Calculations with PBEsol in GPAW were carried out for 12 films with (11-20) faces that contain germanium, and the resulting work function and mean nearest-neighbour distance are collected below.

```
crystal            crystal structure                    film  work function (eV)  mean nearest-neighbour distance (Å)
Ba3Ge8Sn7(11-20)                   –  8 Å, Ge at the surface               3.529                                2.903
CaSiGe(11-20)                    R3m                   5.8 Å               3.610                                2.619
GePb(11-20)                     P3m1                   7.8 Å               4.086                                2.781
GeBiTe2(11-20)                  R-3m                   8.3 Å               4.197                                2.823
Al2Ga2PdGe(11-20)                R3m                   6.4 Å               4.432                                2.536
VGaGe2(11-20)                   P3m1                   4.1 Å               4.454                                2.476
LiGaGe(11-20)                 P6_3mc                   6.3 Å               4.537                                2.602
SiGe2Pb(11-20)                   R3m                   8.3 Å               4.602                                2.489
GeSiC2(11-20)                    R3m                   7.9 Å               4.697                                1.702
Si2GeC(11-20)                    R3m                   5.0 Å               4.888                                1.999
Co2NiSiGe(11-20)                P3m1                   7.6 Å               4.902                                2.306
MgGeAsP(11-20)                   R3m                   6.0 Å               5.012                                2.395
```

Values of the mean nearest-neighbour distance range from 1.702 Å for GeSiC2(11-20) to 2.903 Å for Ba3Ge8Sn7(11-20). A larger mean nearest-neighbour distance mostly goes with a smaller work function. One departure from this is found for MgGeAsP(11-20) compared with GeSiC2(11-20). The mean nearest-neighbour distance is larger for MgGeAsP(11-20) (2.395 Å against 1.702 Å), but the work function is larger (5.012 eV against 4.697 eV). A similar mean nearest-neighbour distance does not imply a similar work function: CaSiGe(11-20) and LiGaGe(11-20), with 2.619 Å and 2.602 Å, have a work function of 3.610 eV and 4.537 eV, respectively.